**Results for crystals of four elements, formation energy, minimum optical phonon frequency, mean nearest-neighbour distance and maximum zone-centre phonon frequency without LO shift**

All 15 crystals of four elements in the table were run through SevenNet with SevenNet-l3i5 to obtain their formation energy, minimum optical phonon frequency, mean nearest-neighbour distance and maximum zone-centre phonon frequency without LO shift.

```
crystal	formation energy (eV/atom)	min. optical phonon at Γ (cm⁻¹)	mean nearest-neighbour distance (Å)	max. phonon at Γ, no LO shift (cm⁻¹)
K2TaSbO6 (Fm-3m)	-2.12	141.19	2.17	850.3
Lu2AlGaO6 (R3)	-2.97	118.13	1.99	645.1
AlCuWMo (F-43m)	0.13	112.63	2.68	257.1
V2Mn2SiGe (P4mm)	-0.31	112.60	2.41	437.3
Ba2TiNbO6 (Fm-3m)	-2.93	108.99	2.21	620.1
Zr4CoPt3Si4 (Pm)	-1.09	80.13	2.55	354.4
Ta2NbAs2P (Pm)	-0.35	62.15	2.56	316.8
Zr10AlIn6Sn (P-31m)	-0.35	42.64	2.95	272.0
MgTiInC (P-6m2)	-0.24	31.76	2.41	494.7
ZrSiGeO6 (P2)	-2.49	-82.90	1.71	1054.3
ZrGe2SnO6 (Pm)	-1.76	-220.40	1.97	702.5
BaSc2NbO6 (R32)	-2.85	-220.74	2.04	695.8
Y2ScAlO6 (P4/mmm)	-3.10	-221.49	2.05	791.6
ZrAl2PbO6 (R32)	-2.51	-227.93	1.99	739.8
TiPbTeO2 (P4/mmm)	-1.28	-516.01	2.38	295.0
```

- Looking down the formation energy column, the values run from −3.10 eV/atom for Y2ScAlO6 to 0.13 eV/atom for AlCuWMo.
- On the whole, mean nearest-neighbour distance and formation energy rise together. Where the mean nearest-neighbour distance is larger, the formation energy is mostly higher too.
- Not every pair follows the tendency. The mean nearest-neighbour distance of Ba2TiNbO6 is larger than that of ZrGe2SnO6 (2.21 Å versus 1.97 Å), while its formation energy of −2.93 eV/atom is lower than the −1.76 eV/atom of ZrGe2SnO6.
- One more exception: Y2ScAlO6 has a larger mean nearest-neighbour distance than ZrSiGeO6 (2.05 Å against 1.71 Å), and yet its formation energy of −3.10 eV/atom is lower than ZrSiGeO6's −2.49 eV/atom.
- Mean formation energy: −2.45 eV/atom for the 9 crystals that contain oxygen, −0.37 eV/atom for all others.

In this table, a minus sign on a phonon frequency means that the frequency is imaginary, and with such a mode the structure cannot be stable in its present form. Not all of these crystals are known to be makeable, and calculations like these cannot tell. Some are paper crystals only.